Table of minimum optical phonon frequency, Fermi velocity and mean nearest-neighbour distance for crystals of three elements

Calculations with r2SCAN, run in the unnamed code, provide the minimum optical phonon frequency, Fermi velocity and mean nearest-neighbour distance of the 6 crystals of three elements below.

| crystal | structure | min. optical phonon at Γ (cm⁻¹) | mean Fermi velocity (×10⁵ m/s) | mean nearest-neighbour distance (Å) |
|---|---|---|---|---|
| Hg2TeS | P4/mmm | -30.73 | 6.546 | 2.9111 |
| Ag2AuSb | P-3m1 | 33.82 | 10.262 | 2.8808 |
| Au2PdSn | P-6m2 | 81.99 | 7.545 | 2.7509 |
| TiNbAl2 | I-4m2 | 178.48 | 3.550 | 2.7373 |
| InCuPd2 | I4/mmm | 118.16 | 10.688 | 2.7366 |
| W2SiB | P-6m2 | 150.40 | 3.899 | 2.3387 |

The mean nearest-neighbour distance ranges from 2.3387 Å for W2SiB to 2.9111 Å for Hg2TeS. A higher minimum optical phonon frequency generally goes along with a smaller mean nearest-neighbour distance in this table, although the trend is not strict. Compared with InCuPd2, TiNbAl2 has a higher minimum optical phonon frequency (178.48 cm⁻¹ against 118.16 cm⁻¹) and still a mean nearest-neighbour distance that is larger (2.7373 Å against 2.7366 Å). A negative value in the phonon table marks an imaginary frequency, and an imaginary frequency shows that the structure is not stable in this form.